# Crystals of three elements: minimum direct gaps

Listed here are 12 crystals of three elements with their minimum direct gaps, calculated with WC in GPAW. We took the structures from earlier relaxations with PBEsol. The mean atomic mass follows directly from the formula and was not calculated.

```
crystal    structure  minimum direct gap (eV)  mean atomic mass (u)
ScNbF8          Amm2                     4.21                  29.0
Si3SnO8          R3m                     3.25                  27.6
MgSnO3           R-3                     2.93                  38.2
La2Sn2O7       Fd-3m                     2.83                  57.0
Cd3Te3O10       P2_1                     2.17                  55.0
HfTi3O8         Cmmm                     2.10                  37.5
Ga3InO6           Cm                     1.79                  42.0
CaBe2Sb2       P-3m1                     1.05                  60.3
Cd3Cu2P10        R3m                     1.04                  51.6
Ba2NCl          R-3m                     0.90                  81.0
BiFeO3           R3c                     0.80                  62.6
Cd2SeS        Pmc2_1                     0.72                  84.0
```

Of all entries, ScNbF8 has the largest minimum direct gap (4.21 eV). Cd2SeS has the smallest (0.72 eV). The mean atomic mass tends to fall as the minimum direct gap rises. The tendency does not hold for La2Sn2O7 and Ga3InO6. Although the minimum direct gap of La2Sn2O7 is larger (2.83 eV against 1.79 eV), its mean atomic mass is higher (57.0 u against 42.0 u). Averaged over the 3 crystals that contain tin, the minimum direct gap is 3.00 eV. The other crystals average 1.64 eV.